## Mean nearest-neighbour distance, density and band gap of crystals that contain oxygen

This entry covers 17 crystals that contain oxygen. Their mean nearest-neighbour distance, density and band gap were calculated with PBE+D3, using GPAW 26.7.0. The mean atomic mass is given for reference. It follows from the formula alone.

```
crystal	structure	mean nearest-neighbour distance (Å)	density (g/cm³)	band gap (eV)	mean atomic mass (u)
InAuO	Cmme	2.158	8.578	0.00	109.26
CdO	wurtzite	2.208	6.402	0.00	64.20
Ag2O	Pn-3m	2.076	6.984	0.00	77.25
Au2SeO2	I4/mmm	2.392	11.317	0.00	100.98
Bi2SeO2	I4/mmm	2.521	9.430	0.46	105.79
LiGaO2	P4/mmm	1.949	5.253	0.59	27.17
MgGa3InCdO8	R3m	2.043	5.881	1.85	42.05
Cs2HgO2	I4/mmm	2.354	5.616	2.18	99.68
Mg3ZnO4	Pm-3m	2.119	4.412	2.28	25.29
AlInO3	R32	1.984	5.859	2.47	37.96
Mg2Ga3InO8	R-3m	2.016	5.245	2.57	35.76
Mg3ZnO4	P4/mmm	2.108	4.412	2.62	25.29
Mg3ZnO4	Pmmm	2.108	4.416	2.97	25.29
Mg3ZnO4	Cmmm	2.106	4.418	3.38	25.29
Li2ZnSiGeO6	P2	1.759	3.046	3.42	25.09
SiO2	rutile	1.779	4.125	5.01	20.03
SiO2	C2/c	1.630	2.320	5.72	20.03
```

Where the density is higher, the mean atomic mass is mostly higher too. CdO and Cs2HgO2 do not fit the tendency. The density is 6.402 g/cm³ for CdO and 5.616 g/cm³ for Cs2HgO2. The mean atomic mass is 64.20 u for CdO and 99.68 u for Cs2HgO2, so the mean atomic mass of CdO is lower. The volume per atom of Cs2HgO2 is 29.472 Å³. For CdO it is 16.653 Å³. This is why Cs2HgO2 is the less dense of the two despite its heavier atoms. Density is mean atomic mass divided by volume per atom.